For 12 crystals that contain germanium, the density, mean nearest-neighbour distance and formation energy were calculated with PET-OMat-S using UPET 0.3.1. The results are given in the table below.

| crystal | structure | density (g/cm³) | mean nearest-neighbour distance (Å) | formation energy (eV/atom) |
|---|---|---|---|---|
| SiGeSn4N8 | Pm | 5.370 | 1.91 | 0.02 |
| SiGe3Sn3C | R3m | 5.333 | 2.28 | 0.33 |
| CoGe | zinc blende | 5.988 | 2.28 | 0.48 |
| RuGe | zinc blende | 6.949 | 2.38 | 0.55 |
| Si4Ge3Sn | P3m1 | 3.978 | 2.44 | 0.09 |
| Pd3Pt2Si3Ge2 | P3m1 | 9.059 | 2.47 | -0.22 |
| Si3Ge3Sn2 | R3m | 4.415 | 2.48 | 0.11 |
| PdPtGe2 | Pmc2_1 | 11.073 | 2.51 | -0.46 |
| CrFeRh4Ge2 | R-3m | 9.888 | 2.59 | -0.27 |
| NbRuGe2 | I-4m2 | 8.884 | 2.63 | -0.09 |
| TaNbGe | I4/mmm | 10.918 | 2.68 | -0.30 |
| WGe2 | I4/mmm | 11.793 | 2.70 | 0.07 |

The mean nearest-neighbour distance was largest for WGe2 (2.70 Å) and smallest for SiGeSn4N8 (1.91 Å). On the whole, the density and the mean nearest-neighbour distance rose together: crystals whose density was higher mostly also had a larger mean nearest-neighbour distance. Compared with Si4Ge3Sn, SiGeSn4N8 had a higher density (5.370 g/cm³ against 3.978 g/cm³) but a smaller mean nearest-neighbour distance (1.91 Å against 2.44 Å), contrary to the trend.